Comparison of density and volume per atom across crystals of 5 elements

Calculations with AM05 in SIESTA 5.4.2 were carried out for 8 crystals of 5 elements, and the resulting density and volume per atom are tabulated below.

```
crystal,structure,density (g/cm³),volume per atom (Å³)
MgZnCd2As2I2,Pm,4.532,32.89
Mg2Zn2Te2SeS,Pm,4.175,27.12
Y4Al2Si4SnPb,P-1,5.612,20.91
Sr2ZrNbS2O4,I4/m,4.902,16.51
Al2In2CdHgO8,Pm,6.830,12.58
SrMgHfTiO6,F-43m,5.766,12.51
BaSrNiMoO6,F-43m,6.342,12.45
ScAlGa3InN6,Cm,5.334,12.45
```

As a rule, though not without exceptions, the volume per atom is smaller for those crystals whose density is higher. The trend does not hold for Al2In2CdHgO8 and ScAlGa3InN6: although Al2In2CdHgO8 has the higher density of the two (6.830 g/cm³ against 5.334 g/cm³), its volume per atom of 12.58 Å³ is larger than the 12.45 Å³ of ScAlGa3InN6. Although Al2In2CdHgO8 has the larger volume per atom, it is the denser of the two. This is explained by the mean atomic mass: 51.76 u for Al2In2CdHgO8 against 40.00 u for ScAlGa3InN6. Since density is mean atomic mass divided by volume per atom, the heavier atoms more than make up for the larger volume. At one end of the range lies Al2In2CdHgO8, whose density of 6.830 g/cm³ is the highest in the table. At the other end lies Mg2Zn2Te2SeS, with 4.175 g/cm³. If the crystals that contain oxygen are taken separately, 4 in number, their mean density is found to be 5.960 g/cm³, compared with 4.913 g/cm³ for the remainder.